## Table of density and formation energy for crystals that contain silicon

For 19 crystals that contain silicon, the density and formation energy were calculated with r2SCAN using GPAW and are given below. The column with the mean atomic mass follows from the formula alone.

| crystal | density (g/cm³) | formation energy (eV/atom) | mean atomic mass (u) |
|---|---|---|---|
| NiPtSi2 (Pmn2_1) | 9.422 | −0.5484 | 77 |
| SiGe5 (Imm2) | 4.836 | 0.0089 | 65 |
| NbSiC (P4/nmm) | 6.201 | −0.1076 | 44 |
| YScSi2O7 (C2) | 3.735 | −3.4392 | 27 |
| TiVSi2Ge2 (F222) | 5.853 | −0.3323 | 50 |
| Pt2Ir2SiGe3 (Pm) | 13.530 | −0.5363 | 128 |
| PtW2Si3 (Cm) | 12.520 | −0.0698 | 108 |
| HfTiSi3Ge (Cm) | 6.759 | −0.5050 | 64 |
| Si3Bi4 (P-43m) | 6.971 | 0.3016 | 131 |
| Ta2Mo2Si5Ge3 (Amm2) | 8.642 | −0.2694 | 76 |
| Si3SnC2 (Cm) | 3.911 | 0.5679 | 38 |
| Si3GeC2 (P6_3mc) | 3.801 | 0.2275 | 30 |
| Si2GeO6 (C2) | 3.209 | −2.5206 | 25 |
| ZrHfTaSi (Pm) | 10.324 | −0.2570 | 120 |
| GeSiC2 (Pmm2) | 4.442 | 0.7055 | 31 |
| Si2Sn (antifluorite) | 4.211 | 0.8840 | 58 |
| Ti4Al3Si4Ge (C2) | 4.180 | −0.4024 | 38 |
| Si2GeSnO8 (Imm2) | 5.602 | −2.2283 | 31 |
| ZrTi2TaSi4 (Pmmm) | 6.351 | −0.4416 | 60 |

In this set, Si2GeO6 has the lowest density, 3.209 g/cm³, and Pt2Ir2SiGe3 the highest, 13.530 g/cm³. As a tendency, the mean atomic mass is higher for the crystals with a higher density. The tendency fails for NbSiC and SiGe5. Although NbSiC has the higher density, 6.201 g/cm³ against 4.836 g/cm³, its mean atomic mass of 44 u is lower than the 65 u of SiGe5. Because its volume per atom of 22.388 Å³ exceeds the 11.872 Å³ of NbSiC, SiGe5 has the lower density, although its atoms are heavier on average. Averaged over the 3 crystals that contain platinum, the density is 11.824 g/cm³, compared with 5.564 g/cm³ for the rest.